### Formation energy, mean nearest-neighbour distance and density of crystals of space group Pmma that contain tin: calculated values

Calculations with r2SCAN in VASP gave the formation energy, mean nearest-neighbour distance and density for 9 crystals of space group Pmma that contain tin, which are tabulated below. Unlike the other columns, the mean atomic mass was derived from the formula rather than calculated.

| crystal | formation energy (eV/atom) | mean atomic mass (u) | mean nearest-neighbour distance (Å) | density (g/cm³) |
|---|---|---|---|---|
| SiSn | 0.16 | 73 | 2.524 | 4.506 |
| GeSn | 0.07 | 96 | 2.599 | 5.506 |
| Ag3AuSn4 | 0.04 | 124 | 2.835 | 8.938 |
| Cu3AuSn4 | −0.01 | 108 | 2.655 | 9.020 |
| Ni3AuSn4 | −0.18 | 106 | 2.584 | 9.552 |
| CdHgSn2Se2 | −0.23 | 118 | 2.844 | 7.280 |
| ZnCdSnO4 | −1.64 | 51 | 2.035 | 6.618 |
| SnSiO4 | −2.14 | 35 | 1.705 | 2.640 |
| SrCaSn2O6 | −2.50 | 46 | 2.128 | 5.899 |

Among these crystals, the mean nearest-neighbour distance was largest for CdHgSn2Se2, with 2.844 Å, and smallest for SnSiO4, with 1.705 Å. The data showed a general tendency for the mean atomic mass to be higher where the mean nearest-neighbour distance was larger. Against this tendency, the mean nearest-neighbour distance of GeSn (2.599 Å) exceeded that of Ni3AuSn4 (2.584 Å), while the mean atomic mass of GeSn, at 96 u, was lower than that of Ni3AuSn4, at 106 u.